**Computed band gaps across crystals of three elements**

The band gaps of 8 crystals of three elements were computed in GPAW at the r2SCAN level and are listed here. All calculations use structures previously relaxed with PBE+D3(BJ). Unlike the other columns, the mean atomic mass follows directly from the formula.

```
crystal          band gap (eV)  mean atomic mass (u)
Pt2Se3S (P3m1)            0.00                109.86
Ta4TeSe7 (P3m1)           0.00                117.02
Cd2AsCl (R3m)             0.00                 83.80
TaMoS4 (P-6m2)            0.00                 67.52
Al2PBr (R3m)              0.78                 41.21
WMo2S6 (Cm)               0.92                 63.12
ZnSnO2 (P4mm)             1.72                 54.02
HfSnSe4 (P-3m1)           0.59                102.18
```

Crystals with a higher mean atomic mass mostly have a smaller band gap. HfSnSe4 and TaMoS4 run against this tendency: HfSnSe4 has the higher mean atomic mass (102.18 u against 67.52 u), yet its band gap is larger, 0.59 eV against 0.00 eV.